I've put the density of states near the Fermi level and substitution energy of 8 iodine-doped crystals into the table below. The figures come from r2SCAN calculations run in VASP 6.6.1.

```
crystal,crystal structure,defect,DOS within 0.4 eV of the Fermi level (states/eV per atom),substitution energy (eV)
KCu4S3,P4/mmm,"I-doped, cell of 32 atoms",0.41,0.150
PdPtTe2Se2,Pm,"I-doped, cell of 24 atoms",0.34,0.385
PdTe,NiAs type,"I-doped, cell of 32 atoms",0.51,0.473
Pt3Te4,R-3m,"I-doped, cell of 28 atoms",0.34,0.562
PdSe2,Pa-3,"I-doped, cell of 24 atoms",0.56,0.831
Hf5Te4,I4/m,"I-doped, cell of 27 atoms",0.53,1.066
Nb3Te,Pm-3n,"I-doped, cell of 32 atoms",0.52,2.188
V5S4,I4/m,"I-doped, cell of 27 atoms",0.65,3.345
```

Compare I-doped PdTe and I-doped Nb3Te: nearly equal in density of states near the Fermi level (0.51 states/eV per atom, 0.52 states/eV per atom), yet clearly apart in substitution energy (0.473 eV, 2.188 eV). Broadly, the higher the density of states near the Fermi level, the higher the substitution energy, though the rule is not strict. I-doped PdSe2 has a higher density of states near the Fermi level than I-doped Nb3Te (0.56 states/eV per atom against 0.52 states/eV per atom), but its substitution energy, 0.831 eV, is lower than that of I-doped Nb3Te, 2.188 eV. The defect energies are for neutral defects, with atoms exchanged with the pure elements.